This record gives calculated mean nearest-neighbour distance, net spin moment per atom and density for 9 crystals of three elements. The calculations were run in VASP with PBE.

```json
[
  {"crystal": "HfVO4", "structure": "Pc", "mean nearest-neighbour distance (Å)": 1.911, "net moment per atom (μB)": 0.17, "density (g/cm³)": 7.551},
  {"crystal": "Fe3NiB4", "structure": "Pm", "mean nearest-neighbour distance (Å)": 1.958, "net moment per atom (μB)": 0.31, "density (g/cm³)": 7.048},
  {"crystal": "NdAlO3", "structure": "cubic perovskite", "mean nearest-neighbour distance (Å)": 2.037, "net moment per atom (μB)": 0.60, "density (g/cm³)": 6.840},
  {"crystal": "Mn2PBr", "structure": "R-3m", "mean nearest-neighbour distance (Å)": 2.547, "net moment per atom (μB)": 0.00, "density (g/cm³)": 4.867},
  {"crystal": "TiAl2Co", "structure": "I4/mmm", "mean nearest-neighbour distance (Å)": 2.628, "net moment per atom (μB)": 0.33, "density (g/cm³)": 4.794},
  {"crystal": "Fe6Pd5Pt", "structure": "P4/mmm", "mean nearest-neighbour distance (Å)": 2.687, "net moment per atom (μB)": 1.63, "density (g/cm³)": 10.616},
  {"crystal": "PrIO", "structure": "P4/nmm", "mean nearest-neighbour distance (Å)": 2.715, "net moment per atom (μB)": 0.67, "density (g/cm³)": 5.641},
  {"crystal": "Mn2FePt9", "structure": "P4/mmm", "mean nearest-neighbour distance (Å)": 2.761, "net moment per atom (μB)": 1.09, "density (g/cm³)": 17.649},
  {"crystal": "NaNdS2", "structure": "R-3m", "mean nearest-neighbour distance (Å)": 2.863, "net moment per atom (μB)": 0.75, "density (g/cm³)": 3.941}
]
```

In most cases, the crystals with the larger net spin moment per atom also showed the larger mean nearest-neighbour distance. Against the tendency, Fe3NiB4 shows a larger net spin moment per atom than Mn2PBr (0.31 μB vs. 0.00 μB), while its mean nearest-neighbour distance is smaller (1.958 Å vs. 2.547 Å). The 3 crystals that contain iron had a mean net spin moment per atom of 1.01 μB, the others one of 0.42 μB. The net spin moment per atom was largest for Fe6Pd5Pt (1.63 μB) and smallest for Mn2PBr (0.00 μB).